Molybdenum vacancies in crystals that contain sulfur: outward shift of the neighbours and maximum shift of a host atom

Calculations with GPAW 26.7.0 at the PBE+D3(BJ) level furnish the outward shift of the neighbours and maximum shift of a host atom of the 13 molybdenum vacancies in crystals that contain sulfur collected in the following table.

\begin{tabular}{lrrrr}
\hline
crystal & crystal structure & defect & mean outward shift of neighbours (Å) & max. shift of a host atom (Å) \\
\hline
TaMoS4 & P-6m2 & Mo vacancy, cell of 23 atoms & 0.0 & 0.06 \\
MoTeS & P-3m1 & Mo vacancy, −0.8\% biaxial strain in the (0001) plane, cell of 23 atoms & -0.1 & 0.15 \\
TaMo3S8 & P-6m2 & Mo vacancy (site 1 of 2), cell of 35 atoms & 0.1 & 0.11 \\
WMoSe2S2 & P-6m2 & Mo vacancy, −1.5\% biaxial strain in the (0001) plane, cell of 23 atoms & -0.1 & 0.10 \\
W2Mo2Se3S5 & P3m1 & Mo vacancy (site 1 of 2), cell of 35 atoms & 0.1 & 0.13 \\
W3MoS8 & P-6m2 & Mo vacancy, cell of 47 atoms & 0.0 & 0.03 \\
WMo3S8 & Pmm2 & Mo vacancy (site 2 of 3), cell of 23 atoms & 0.0 & 0.03 \\
NbWMo2S8 & P3m1 & Mo vacancy (site 1 of 2), cell of 35 atoms & 0.1 & 0.10 \\
Mo2Se3S & P3m1 & Mo vacancy (next to 6 Se), cell of 23 atoms & -0.1 & 0.09 \\
WMoTe2S2 & P3m1 & Mo vacancy, cell of 23 atoms & -0.1 & 0.15 \\
VMoS4 & P-6m2 & Mo vacancy, cell of 23 atoms & 0.0 & 0.04 \\
MoS2 & P6\_3/mmc & Mo vacancy, cell of 23 atoms & 0.0 & 0.03 \\
Mo4Se7S & P3m1 & Mo vacancy (site 1 of 4), cell of 35 atoms & 0.0 & 0.18 \\
\hline
\end{tabular}

If one separates the 4 crystals that contain selenium from the others, the mean maximum shift of a host atom is 0.12 Å in the first group and 0.08 Å in the second. As far as these crystals are concerned, the outward shift of the neighbours and the maximum shift of a host atom seem to vary independently.